**Computed mean nearest-neighbour distance and surface energy of films with (010) faces**

Each row is one of 7 films with (010) faces. The columns hold mean nearest-neighbour distance and surface energy. The values come from MACE-MPA-0 calculations run in MACE 0.3.16.

| crystal | crystal structure | film | mean nearest-neighbour distance (Å) | surface energy (J/m²) |
|---|---|---|---|---|
| TiAl2(010) | Cmmm | 18.1 Å | 2.73 | 1.68 |
| NbWSi4(010) | P2_1/m | 9.1 Å | 2.56 | 1.85 |
| HfSnO4(010) | P2_1/m | 5.2 Å | 2.03 | 1.51 |
| TaW(010) | Cmmm | 9.3 Å | 2.76 | 2.77 |
| FeAsSe(010) | P2_1/c | 8.7 Å | 2.30 | 0.93 |
| Ga3Pd7(010) | C2/m | 8.2 Å | 2.55 | 1.39 |
| WMo2(010) | Fmmm | 4.5 Å | 2.62 | 2.71 |

Crystals with a larger mean nearest-neighbour distance mostly have a higher surface energy as well. TiAl2(010) and NbWSi4(010) run against this tendency. The mean nearest-neighbour distance of TiAl2(010) is larger, at 2.73 Å against 2.56 Å. Yet its surface energy is lower, at 1.68 J/m² against 1.85 J/m². The 3 crystals that contain tungsten have a mean surface energy of 2.44 J/m². The others have a mean of 1.38 J/m².